# Results for point defects in crystals that contain oxygen: distance to the site's neighbours and density of states near the Fermi level

In this round I calculated distance to the site's neighbours and density of states near the Fermi level for 12 point defects in crystals that contain oxygen using the unnamed plane-wave code with r2SCAN, and I list the values here.

```
crystal,crystal structure,defect,mean distance to neighbours (Å),DOS within 0.4 eV of the Fermi level (states/eV per atom)
Mg2Sc6O,Fm-3m,"Ni-doped, cell of 36 atoms",3.090,1.01
MoSeO,P2_13,12.5% In,2.433,0.72
LiInO,P4/mmm,"F-doped, cell of 24 atoms",2.276,0.12
IrO2,P4_2/mnm,"As-doped, cell of 24 atoms",2.196,0.46
RuWO4,P-42_1m,"F-doped, cell of 24 atoms",2.148,0.24
CaCu2O3,Pmmn,"Sc-doped, cell of 48 atoms",2.147,0.29
Ti2O,CdI2 type,"N-doped, cell of 27 atoms",2.096,0.36
MgCu2O3,Pmmn,16.7% C,2.091,0.33
NbO,Pm-3m,8.33% W,2.073,0.41
TiIrO4,Cmmm,3.12% N,1.959,0.34
CuO,P4_2/mmc,"N-doped, cell of 32 atoms",1.894,0.54
SrNi4O8,R-3m,6.25% Co,1.893,0.44
```

In this table, the distance to the site's neighbours and the density of states near the Fermi level show no clear connection. Ni-doped Mg2Sc6O comes out with the largest distance to the site's neighbours in the table, 3.090 Å, while the smallest distance to the site's neighbours, 1.893 Å, belongs to SrNi4O8 with 6.25% Co.